# Values of Young's modulus, density and volume per atom calculated for crystals of space group P-3m1 that contain phosphorus

Calculated values of Young's modulus, density and volume per atom for 11 crystals of space group P-3m1 that contain phosphorus are collected in the table. All calculations used PET-OMat-S and were run in UPET.

| crystal | Young's modulus (GPa) | density (g/cm³) | volume per atom (Å³) |
|---|---|---|---|
| CrNiP2 | 185 | 5.710 | 12.55 |
| MnNiP2 | 194 | 5.798 | 12.57 |
| Zr2PC | 213 | 5.975 | 15.66 |
| Na6BiP | 25 | 2.814 | 27.87 |
| Ta2NbP3 | 191 | 9.309 | 16.28 |
| MnCrP2 | 218 | 5.631 | 12.45 |
| Mg3P2 | 69 | 2.281 | 19.64 |
| VCrP2 | 311 | 5.365 | 12.76 |
| NaLi2LaP2 | 97 | 3.423 | 19.22 |
| BaZrP2O8 | 92 | 3.703 | 15.64 |
| Al7InP8 | 81 | 3.385 | 16.91 |

VCrP2 has the highest Young's modulus in the table, at 311 GPa, and Na6BiP the lowest, at 25 GPa. Crystals with a larger volume per atom tend to have a lower Young's modulus.

One departure from this trend concerns Zr2PC and CrNiP2. Although the volume per atom of Zr2PC is larger (15.66 Å³ versus 12.55 Å³), its Young's modulus is higher (213 GPa versus 185 GPa). Crystals that contain chromium, 3 in number, average 238 GPa in Young's modulus, while the remainder average 120 GPa.